# Crystals that contain cadmium: band gap and effective electron mass

Calculations with GLLB-SC in GPAW gave the band gap and effective electron mass of the 11 crystals that contain cadmium listed here. These calculations started from structures that had already been relaxed with PBEsol. The column for mean atomic mass was derived from the chemical formula, not calculated.

```
crystal,structure,band gap (eV),electron mass (mₑ),mean atomic mass (u)
Mg3CdSeS3,Pmm2,3.906,0.28,45
CdF2,P3_121,5.335,0.46,50
Cd2HgF6,C2/c,4.692,0.49,60
Mg3CdTe2SeS,Pmm2,3.089,0.24,69
MgCdSe2,P3m1,2.697,0.17,74
Cd3Br4F2,I4/mmm,3.501,0.31,77
Zn2Cd2Se3S,Fmm2,1.906,0.12,78
Cd4SeS3,Pm,2.071,0.15,78
MgZnCd2Te3S,P1,2.210,0.15,91
MgCdTe2,P3m1,2.409,0.14,98
ZnBeCd4Te4Se2,P3m1,1.036,0.11,99
```

As a tendency, the band gap was larger for crystals with a larger effective electron mass. Cd4SeS3 was an exception when compared with MgCdTe2. Its effective electron mass was larger, 0.15 mₑ against 0.14 mₑ, and yet its band gap was smaller, 2.071 eV against 2.409 eV.